**Films that contain cadmium: minimum direct gap and ionisation energy**

Below are the minimum direct gap and ionisation energy for 11 films that contain cadmium. All values were calculated with revPBE using GPAW. Before these calculations, the structures had been relaxed with another method, PBE.

| crystal | crystal structure | film | minimum direct gap (eV) | ionisation energy (eV) |
|---|---|---|---|---|
| Zn6Cd2TeS7(11-20) | – | 8 Å, Te at the surface | 2.32 | 5.9 |
| CdSe(110) | zinc blende | 8.8 Å | 1.42 | 5.7 |
| MgCd2Se3(10-10) | P6_3mc | 11.3 Å | 1.54 | 5.8 |
| ZnCdSeS(11-20) | P3m1 | 8.2 Å | 1.99 | 5.9 |
| Zn3CdS4(11-20) | – | 8 Å, S at the surface | 2.36 | 6.1 |
| CdS(11-20) | wurtzite | 6.3 Å | 2.11 | 6.0 |
| CdTe(110) | zinc blende | 9.4 Å | 1.54 | 5.2 |
| ZnCdHgS3(11-20) | P3m1 | 8.2 Å | 1.51 | 5.8 |
| Cd2SeS(11-20) | R-3m | 7.9 Å | 0.33 | 5.1 |
| ZnCdTe2(11-20) | R3m | 9.0 Å | 1.65 | 5.2 |
| Zn3CdSe2S2(11-20) | P3m1 | 6.0 Å | 2.18 | 5.8 |

On the whole, the ionisation energy is higher where the minimum direct gap is larger. The tendency does not hold for ZnCdTe2(11-20) and ZnCdHgS3(11-20): ZnCdTe2(11-20) has the larger minimum direct gap, 1.65 eV against 1.51 eV, but a lower ionisation energy, 5.2 eV against 5.8 eV. The ionisation energy ranges from 5.1 eV for Cd2SeS(11-20) to 6.1 eV for Zn3CdS4(11-20). Grouping the crystals helps here: the 3 that contain tellurium have a mean ionisation energy of 5.4 eV, the rest a mean of 5.8 eV.